Each row is one of 13 crystals that contain gold. The columns hold volume per atom, bulk modulus, shear modulus and elastic constant C44. The values come from PBE calculations run in SIESTA.

```
crystal        structure  volume per atom (Å³)  bulk modulus (GPa)  shear modulus (GPa)  C44 (GPa)
RbAu           CsCl type                  35.8                10.3                    7         10
Li3AuI4           I4/mmm                  28.4                24.9                   12         11
ZnAlAu      half-Heusler                  18.7                92.5                   12         15
Li3AuBr4          I4/mmm                  22.9                29.9                   12         11
K3AuO              Pm-3m                  29.7                23.5                   14         13
La2MgAu2Sn          P3m1                  26.7                54.7                   15         22
Au3Pd         Cu3Au type                  17.3               143.2                   22         40
KLi2AuO2            I4mm                  14.9                52.9                   22         16
Na3AuO             Pm-3m                  19.7                36.9                   24         22
MgAu3         Cu3Au type                  18.0               111.4                   26         42
MgAuSn      half-Heusler                  23.1                68.5                   28         31
CaAuAs          P6_3/mmc                  23.2                62.8                   30         23
NiCu2AuSn4          P3m1                  19.8                89.2                   35         55
```

A higher shear modulus tends to go with a higher elastic constant C44. CaAuAs and Au3Pd run against this tendency. The shear modulus of CaAuAs is higher, at 30 GPa against 22 GPa. Yet its elastic constant C44 is lower, at 23 GPa against 40 GPa. The elastic constant C44 ranges from 10 GPa for RbAu to 55 GPa for NiCu2AuSn4. The mean elastic constant C44 is 36 GPa for the 3 crystals that contain tin. For the remaining crystals it is 20 GPa.